**The change in volume per atom, maximum gap near the Fermi level and distance to the site's neighbours of boron-doped crystals from calculation**

We calculated the change in volume per atom, maximum gap near the Fermi level and distance to the site's neighbours of 13 boron-doped crystals with PBEsol in GPAW and list the results below.

| crystal | crystal structure | defect | change in volume (%) | max. gap near the Fermi level (eV) | mean distance to neighbours (Å) |
|---|---|---|---|---|---|
| SiSn | zinc blende | B-doped, cell of 32 atoms | −4.8 | 0.309 | 2.0838 |
| Ge2TeS | Cm | B-doped, cell of 36 atoms | 0.4 | 0.390 | 2.6033 |
| C | diamond | B-doped, cell of 54 atoms | 0.6 | 3.813 | 1.5793 |
| Si3N4 | P31c | B-doped, cell of 28 atoms | −2.8 | 4.474 | 1.5986 |
| Si5Ge3 | R3m | B-doped, cell of 32 atoms | −2.9 | 0.238 | 2.1001 |
| SiGe | P3m1 | B-doped, cell of 32 atoms | −2.8 | 0.214 | 2.1264 |
| GeC | P6_3mc | B-doped, −2% biaxial strain in the (0001) plane, cell of 32 atoms | −1.1 | 1.866 | 1.7487 |
| Si | diamond | B-doped, cell of 32 atoms | −3.0 | 0.405 | 2.0559 |
| Si4Ge | R-3m | B-doped, cell of 30 atoms | −2.8 | 0.357 | 2.0983 |
| Si5SnC6 | Cm | B-doped, cell of 24 atoms | −2.9 | 1.526 | 1.7470 |
| SiGe5C6 | P31m | B-doped, cell of 36 atoms | 0.9 | 2.059 | 2.0015 |
| Si7Ge6C | R3 | B-doped, cell of 28 atoms | −2.8 | 0.425 | 2.0973 |
| Si3Sn2C5 | R3m | B-doped, cell of 30 atoms | −2.1 | 0.853 | 1.8036 |

At the top of the maximum gap near the Fermi level scale stands B-doped Si3N4 with 4.474 eV, at the bottom B-doped SiGe with 0.214 eV. Ordered by distance to the site's neighbours, the crystals fall roughly into the reverse order of maximum gap near the Fermi level. Compared with B-doped SiSn, B-doped Ge2TeS has a larger distance to the site's neighbours (2.6033 Å against 2.0838 Å) but a larger maximum gap near the Fermi level (0.390 eV against 0.309 eV), contrary to the trend. Another counterexample concerns B-doped SiGe5C6 and B-doped Si5SnC6. Although B-doped SiGe5C6 has the larger distance to the site's neighbours of the two (2.0015 Å versus 1.7470 Å), its maximum gap near the Fermi level is larger (2.059 eV versus 1.526 eV).